# Computed values for crystals of two elements: maximum zone-centre phonon frequency without LO shift, density, formation energy and mean nearest-neighbour distance

Here we turn to 7 crystals of two elements, whose maximum zone-centre phonon frequency without LO shift, density, formation energy and mean nearest-neighbour distance were calculated with PET-OMat-S. All calculations were made in UPET, and the table below sets out the results.

```
crystal	structure	max. phonon at Γ, no LO shift (cm⁻¹)	density (g/cm³)	formation energy (eV/atom)	mean nearest-neighbour distance (Å)
AgRe	CsCl type	193.56	15.461	1.20	2.738
CoAg	Cmmm	213.45	9.430	0.47	2.659
Li2Zn	P6/mmm	389.51	2.878	-0.14	2.602
Zn2Al3	P-3m1	243.13	3.980	0.12	2.624
Zn7Cu3	C2	224.64	7.921	-0.07	2.608
MnGa	P4/mmm	254.26	7.682	-0.15	2.642
HfMo2	cubic Laves	339.57	11.355	-0.16	2.829
```

On the whole, the formation energy is lower where the maximum zone-centre phonon frequency without LO shift is higher. This is a tendency, not a strict law. One departure from the rule is found in Li2Zn, whose maximum zone-centre phonon frequency without LO shift of 389.51 cm⁻¹ is higher than the 254.26 cm⁻¹ of MnGa, while its formation energy of -0.14 eV/atom is higher than the -0.15 eV/atom of MnGa.